Shear modulus and transverse speed of sound of crystals that contain indium

The shear modulus and transverse speed of sound in this table were calculated for 8 crystals that contain indium with MACE-MPA-0. The calculations were run in MACE 0.3.16.

| crystal | structure | shear modulus (GPa) | transverse speed of sound (km/s) |
|---|---|---|---|
| Al2InP2N | Pm | 37.68 | 3.2 |
| In5P4N | R3m | 28.46 | 2.4 |
| InB4Sb5 | R3m | 27.49 | 2.1 |
| In3As2P | Pmm2 | 23.24 | 2.1 |
| Al2In4B2Sb7As | Amm2 | 19.13 | 1.9 |
| In3SbAs2 | Imm2 | 17.78 | 1.8 |
| ScInCu2S4 | P222_1 | 16.48 | 2.0 |
| InPb2N | P6_3/mmc | 10.52 | 1.1 |

Crystals with a higher transverse speed of sound mostly also have a higher shear modulus. For ScInCu2S4 (transverse speed of sound 2.0 km/s, shear modulus 16.48 GPa) and Al2In4B2Sb7As (transverse speed of sound 1.9 km/s, shear modulus 19.13 GPa), the tendency fails: the higher transverse speed of sound belongs to ScInCu2S4, yet its shear modulus is lower. Among the 3 crystals that contain phosphorus, the shear modulus averages 29.79 GPa, while the others average 18.28 GPa. Of all entries, InPb2N has the lowest shear modulus at 10.52 GPa, and Al2InP2N the highest at 37.68 GPa.